VASP 6.6.1 calculations at the PBE+D3(BJ) level provide the energy above the bulk and mean nearest-neighbour distance listed here for 8 sheets that contain selenium.

| crystal | form | energy above the bulk (J/m²) | mean nearest-neighbour distance (Å) |
|---|---|---|---|
| W2MoSe2S4 | 2 layers | 0.6 | 2.432 |
| TiSn2Se3S3 | single layer | 0.4 | 2.533 |
| ZrHfTi2Se8 | single layer | 0.5 | 2.590 |
| TaSe2 | 5 layers | 0.6 | 2.597 |
| ZrHf2TeSe5 | single layer | 0.4 | 2.689 |
| ZrHf2Te2Se4 | 2 layers | 0.5 | 2.710 |
| ScAsTeSe2 | 3 layers | 0.9 | 2.715 |
| HgPbTeSe | 2 layers | 0.3 | 2.812 |

In these data, energy above the bulk and mean nearest-neighbour distance do not appear to be related in any clear way. Of all entries, HgPbTeSe has the largest mean nearest-neighbour distance, at 2.812 Å, and W2MoSe2S4 the smallest, at 2.432 Å.